**Computed density, formation energy and mean nearest-neighbour distance of crystals that contain sodium**

The following table collects the calculated density, formation energy and mean nearest-neighbour distance of 16 crystals that contain sodium. The calculations were carried out in SIESTA 5.4.2 at the WC level.

```
crystal	density (g/cm³)	formation energy (eV/atom)	mean nearest-neighbour distance (Å)
Rb2NaSbI6 (P4/mmm)	4.1	-1.31	3.136
K4Na4AsPCl2 (Pm)	2.1	-0.92	2.995
NaLiTe2 (P3m1)	4.2	-0.67	2.992
NaS (CsCl type)	2.4	-0.63	2.921
KNa2Cl3 (Immm)	2.1	-2.02	2.840
Na2HgCl3 (P-3m1)	4.2	-1.37	2.837
Na3BrCl2 (Immm)	2.6	-1.87	2.828
NaAlSi (P4/nmm)	2.1	-0.11	2.754
KNa3O2 (Pn-3m)	2.4	-1.21	2.520
NaAgO (half-Heusler)	5.5	-0.57	2.427
NaZr2BiO6 (P4/mmm)	6.1	-2.63	2.212
KNaGa2O4 (P1)	4.8	-1.95	2.134
NaCuO (P4/mmm)	4.1	-0.93	2.007
Na2ZnHgH6 (Fm-3m)	4.8	-0.04	1.999
Na2PIO8 (P3)	1.6	-0.86	1.781
Na2PO8F (P3)	1.7	-0.74	1.606
```

With respect to the mean nearest-neighbour distance, the extremes are Rb2NaSbI6 at 3.136 Å and Na2PO8F at 1.606 Å. The formation energy gives no reliable indication of the mean nearest-neighbour distance in this set. A similar formation energy does not imply a similar mean nearest-neighbour distance. For K4Na4AsPCl2 and NaCuO the formation energy is −0.92 eV/atom and −0.93 eV/atom, while the mean nearest-neighbour distance is 2.995 Å and 2.007 Å.